Values of net spin moments per atom were calculated for 11 crystals that contain copper using RPBE in VASP 6.6.1 and are tabulated here. Geometries come from a prior relaxation with PBEsol. Mean atomic masses are taken from the chemical formulas, not from the calculations.

\begin{tabular}{lrrr}
\hline
crystal & structure & mean atomic mass (u) & net moment per atom (μB) \\
\hline
Li4In2CoCu & R3m & 47.48 & 0.0 \\
Ni2CuO4 & spinel & 34.99 & 0.1 \\
LaCeCu2Sn2 & P-6m2 & 107.26 & 0.2 \\
Al4CoCuO8 & F-43m & 25.60 & 0.3 \\
Fe5CuSe6 & P-3m1 & 68.05 & 0.4 \\
CoCu2 & I4/mmm & 62.01 & 0.5 \\
Co2Cu2Ag & C2/m & 70.57 & 0.7 \\
MnCu3 & Pmmm & 61.39 & 0.9 \\
Fe3Co2Cu7 & P-4m2 & 60.85 & 1.0 \\
Cr4CoCuO8 & F-43m & 32.75 & 1.0 \\
Co3NiCu & R3m & 59.81 & 1.1 \\
\hline
\end{tabular}

At 1.1 μB, the net spin moment per atom of Co3NiCu is the largest in the set. The net spin moment per atom of Li4In2CoCu, 0.0 μB, is the smallest. Sorting by mean atomic mass does not produce any recognizable order in the net spin moment per atom. CoCu2 and Fe3Co2Cu7 have nearly the same mean atomic mass (62.01 u and 60.85 u) but clearly different net spin moment per atom (0.5 μB and 1.0 μB).